The elastic constant C44, elastic constant C33 and shear modulus of 15 crystals of space group R3 that contain germanium are given in the table below. None of these values is measured: each was calculated with MACE-MPA-0 in MACE.

| crystal | C44 (GPa) | C33 (GPa) | shear modulus (GPa) |
|---|---|---|---|
| Zn2Cd2GeSn3O12 | 8.4 | 147 | 24 |
| Pd3RuSi3Ge | 44.3 | 190 | 49 |
| TiCd2GeO6 | 28.6 | 201 | 46 |
| Ca2TiGeO6 | 50.5 | 209 | 58 |
| Pt3RuSi3Ge | 17.0 | 220 | 24 |
| Mg2Zn2Ge3SnO12 | 47.5 | 239 | 68 |
| Ti3MoGe4 | 56.5 | 243 | 48 |
| Cu4SiGeSn2O12 | 45.2 | 263 | 56 |
| Ni3RuSi3Ge | 69.3 | 265 | 67 |
| Co3MoGe4 | 79.3 | 300 | 78 |
| VCo3Si3Ge | 92.3 | 311 | 90 |
| Co3PdSi3Ge | 74.0 | 333 | 77 |
| Co3NiSi3Ge | 90.4 | 361 | 98 |
| Ir8Si7Ge | 98.5 | 424 | 105 |
| Ir3RuSi3Ge | 91.8 | 431 | 102 |

Of the crystals in the table, Ir8Si7Ge has the highest elastic constant C44 (98.5 GPa) and Zn2Cd2GeSn3O12 has the lowest elastic constant C44 (8.4 GPa). There is a general tendency for the elastic constant C44 to be higher where the shear modulus is higher.

Mg2Zn2Ge3SnO12 and Ti3MoGe4 are a case where the tendency fails, since Mg2Zn2Ge3SnO12 has the higher shear modulus (68 GPa compared with 48 GPa) but an elastic constant C44 that is lower (47.5 GPa compared with 56.5 GPa). Taking the 5 crystals that contain oxygen on their own gives a mean elastic constant C44 of 36.0 GPa, while the rest of the table averages 71.3 GPa. The series Ni3RuSi3Ge 69.3 GPa, Pd3RuSi3Ge 44.3 GPa, Pt3RuSi3Ge 17.0 GPa replaces one element by the next one down the same group, and the elastic constant C44 decreases every time.